## Results for point defects in crystals that contain germanium: change in volume per atom and distance to the site's neighbours

For 16 point defects in crystals that contain germanium, the change in volume per atom and distance to the site's neighbours come from calculations with PBEsol in GPAW 26.7.0. The table collects them.

| crystal | crystal structure | defect | change in volume (%) | mean distance to neighbours (Å) |
|---|---|---|---|---|
| Si6Ge5C | Cm | 6.67% P | −1.2 | 2.309 |
| Si3Ge2 | Imm2 | Ga-doped, cell of 30 atoms | 0.2 | 2.420 |
| SiGe | Cm | 20% As | −0.3 | 2.430 |
| SiGe7 | P3m1 | Ga-doped, cell of 48 atoms | 0.3 | 2.449 |
| SiGe3 | C2/m | 4.17% Al | 0.2 | 2.450 |
| Si2Ge3Sn | Cm | 8.33% Al | 0.4 | 2.491 |
| SiGe4 | C2/m | 16.7% As | 1.3 | 2.505 |
| GeSn | Pm | 25% P | −2.2 | 2.516 |
| Si4GeSn3 | P3m1 | 8.33% In | −0.2 | 2.547 |
| Si5Ge7 | Cm | Bi-doped, cell of 36 atoms | 2.0 | 2.660 |
| WSiGe | P4/mmm | 12.5% Zn | 0.4 | 2.665 |
| Si7Ge | Cm | 14.3% Mg | 7.0 | 2.665 |
| Si2GeSn | R3m | 25% Sb, −2.4% biaxial strain in the (0001) plane | 1.2 | 2.785 |
| Ba4GeBr4 | P-43m | 25% S | −0.9 | 2.977 |
| Ba2Ge | Pnma | 12.5% Sr | −1.5 | 3.246 |
| BaPtGe | P2_13 | 12.5% K | −0.1 | 3.778 |

The distance to the site's neighbours does not follow the change in volume per atom in any clear way here. The 3 crystals that contain barium have a mean distance to the site's neighbours of 3.334 Å. The others have a mean of 2.530 Å. Of all crystals in the table, BaPtGe with 12.5% K has the largest distance to the site's neighbours and Si6Ge5C with 6.67% P the smallest.